## Band gap and volume per atom of crystals of space group P-3m1 that contain fluorine

We calculated the band gap and volume per atom of 15 crystals of space group P-3m1 that contain fluorine with PBE in VASP 6.6.1. The table gives the values.

| crystal | band gap (eV) | volume per atom (Å³) |
|---|---|---|
| Cs2SnF6 | 5.321 | 20.70 |
| Rb2ZrF6 | 6.863 | 18.53 |
| Ba2MgF6 | 5.157 | 17.31 |
| Tl2SnF6 | 4.310 | 18.23 |
| YSc2F9 | 6.391 | 18.15 |
| TiTl2F6 | 3.970 | 17.38 |
| Ca2PbF6 | 4.825 | 15.32 |
| Rb2TiF6 | 4.838 | 17.26 |
| GdScF6 | 3.849 | 14.15 |
| Rb2GeF6 | 5.774 | 16.95 |
| Rb2HfF6 | 7.109 | 18.37 |
| Ca2NF | 1.623 | 16.13 |
| Cs2TiF6 | 4.848 | 19.76 |
| K2TiF6 | 4.795 | 15.56 |
| LiAg5F6 | 0.000 | 13.83 |

Crystals with a larger volume per atom mostly had a larger band gap as well. Against this tendency, Tl2SnF6 had a larger volume per atom than Rb2GeF6 (18.23 Å³ against 16.95 Å³) but a band gap that was smaller (4.310 eV against 5.774 eV).